Crystals of the Cu3Au type: minimum optical phonon frequency and lattice parameter a

Using SevenNet-l3i5 in SevenNet, we calculated the minimum optical phonon frequency and lattice parameter a of 10 crystals of the Cu3Au type, and the results are listed below. Mean atomic mass needs no calculation of the crystal. It is fixed by the formula.

```
crystal  min. optical phonon at Γ (cm⁻¹)   a (Å)  mean atomic mass (u)
Ir3Si                             −109.3  3.8274                 151.2
SrSn3                              −38.9  4.8680                 110.9
YSn3                                39.8  4.7255                 111.3
ZnAu3                               46.9  4.1004                 164.1
ZnAg3                               78.8  4.0976                  97.2
ZnAl3                               81.7  4.0184                  36.6
YPt3                               101.4  4.1295                 168.5
ZrCo3                              104.1  3.7537                  67.0
Ni3Pd                              110.3  3.6483                  70.6
ZnCu3                              158.5  3.6683                  64.0
```

A larger lattice parameter a mostly comes with a lower minimum optical phonon frequency in this table, though not in every case. Exceptions exist. Take YPt3: its lattice parameter a, 4.1295 Å, is larger than that of Ir3Si, 3.8274 Å. Yet its minimum optical phonon frequency, 101.4 cm⁻¹, is higher than that of Ir3Si, −109.3 cm⁻¹. With one element replaced by its heavier group neighbour at each step, the minimum optical phonon frequency drops throughout: ZnCu3 158.5 cm⁻¹, ZnAg3 78.8 cm⁻¹, ZnAu3 46.9 cm⁻¹.

The table lists phonon frequencies. Those with a minus sign are imaginary, so a structure that has one is not stable in this form.